Calculated maximum atomic spin moment and gap between filled and empty levels of point defects in crystals that contain phosphorus

The table below lists the maximum atomic spin moment and gap between filled and empty levels of 12 point defects in crystals that contain phosphorus, calculated with HSE06@PBE in GPAW. For the relaxation of the structures, which was done first, PBE was used.

| crystal | crystal structure | defect | max. spin moment of an atom (μB) | gap between filled and empty levels (eV) |
|---|---|---|---|---|
| Li3PO4 | Pmn2_1 | P vacancy, cell of 31 atoms | 0.821 | 2.631 |
| B6P | R-3m | P vacancy, cell of 27 atoms | 0.239 | 0.626 |
| Y2P3H6F3 | P321 | P interstitial, cell of 43 atoms | 0.190 | 1.349 |
| AsPO4 | – | F-doped, sheet, cell of 24 atoms | 0.353 | 2.567 |
| Mg2PCl | P3m1 | Cl vacancy, cell of 35 atoms | 0.050 | 0.696 |
| InPS4 | I-4 | In vacancy, cell of 29 atoms | 0.203 | 0.864 |
| LiCdPO4 | C2 | Tl-doped, +1.6% biaxial strain in the (110) plane, cell of 35 atoms | 0.224 | 1.109 |
| Al2P3H3O9 | P6_3/m | Cl-doped, cell of 34 atoms | 0.253 | 2.368 |
| Al4SbAs2P | Pm | As interstitial, cell of 33 atoms | 0.185 | 0.620 |
| LiPF6 | R-3 | Li interstitial, +3% biaxial strain in the (0001) plane, cell of 33 atoms | 0.338 | 2.291 |
| MgMo2P2O10 | P1 | P vacancy (site 1 of 2), cell of 29 atoms | 0.788 | 1.061 |
| KSbP2S7 | C2 | Sb-on-S antisite (site 1 of 4), cell of 33 atoms | 0.279 | 1.287 |

Crystals with a larger maximum atomic spin moment generally have a larger gap between filled and empty levels as well. The tendency does not hold for the P vacancy in MgMo2P2O10 and Cl-doped Al2P3H3O9: the P vacancy in MgMo2P2O10 has the larger maximum atomic spin moment of the two, 0.788 μB against 0.253 μB, but its gap between filled and empty levels, 1.061 eV, is smaller than that of Cl-doped Al2P3H3O9, 2.368 eV. The 5 crystals that contain oxygen have a mean gap between filled and empty levels of 1.947 eV, compared with 1.105 eV for the rest. Of the crystals listed, the P vacancy in Li3PO4 has the largest gap between filled and empty levels, at 2.631 eV, and the As interstitial in Al4SbAs2P has the smallest, at 0.620 eV.